Net spin moments per atom of 10 crystals of space group Im-3, from r2SCAN calculations in VASP 6.6.1. Structures were relaxed beforehand with PBE+U. Mean atomic mass: from the formula, not from the calculations.

| crystal | net moment per atom (μB) | mean atomic mass (u) |
|---|---|---|
| YMn7O12 | 1.40 | 33.3 |
| RbMn7O12 | 1.30 | 33.1 |
| LaMn4Co3O12 | 1.10 | 36.4 |
| CaFe3Ru4O12 | 1.00 | 40.2 |
| Mn4TlNi3O12 | 0.95 | 39.6 |
| KCr4Ni3O12 | 0.65 | 30.8 |
| MgTi4Co3O12 | 0.45 | 29.2 |
| CaMn4Ni3O12 | 0.30 | 31.4 |
| CaCo3Ir4O12 | 0.25 | 58.9 |
| Mn4Fe3AgO12 | 0.05 | 34.4 |

Net spin moment per atom and mean atomic mass show no clear relation in this table.